Distance to the site's neighbours and change in volume per atom of manganese-doped crystals that contain oxygen

For 6 manganese-doped crystals that contain oxygen, we collect here the distance to the site's neighbours and change in volume per atom as obtained from SevenNet-l3i5 calculations carried out in SevenNet 0.13.0.

| crystal | crystal structure | defect | mean distance to neighbours (Å) | change in volume (%) |
|---|---|---|---|---|
| LuAgO2 | R-3m | Mn-doped, cell of 28 atoms | 1.95 | -1.1 |
| SrTiO3 | I4/mcm | Mn-doped, cell of 40 atoms | 1.94 | -0.8 |
| LaYCuAuO4 | P-6m2 | Mn-doped, cell of 48 atoms | 1.90 | -0.1 |
| Li2Cr3TeO8 | R-3m | Mn-doped, cell of 28 atoms | 2.18 | 0.9 |
| MgZn4CdO6 | Pmm2 | Mn-doped, cell of 24 atoms | 2.07 | 1.1 |
| ZnSb2O4 | P4_2/mbc | Mn-doped, cell of 28 atoms | 2.19 | 1.5 |

Among these crystals, Mn-doped ZnSb2O4 has the largest distance to the site's neighbours, at 2.19 Å, while Mn-doped LaYCuAuO4 has the smallest, at 1.90 Å. A larger change in volume per atom generally goes along with a larger distance to the site's neighbours in this set. Not every pair follows this pattern. Although Mn-doped LaYCuAuO4 has a larger change in volume per atom than Mn-doped LuAgO2, -0.1 % versus -1.1 %, its distance to the site's neighbours of 1.90 Å is smaller than that of Mn-doped LuAgO2, which is 1.95 Å.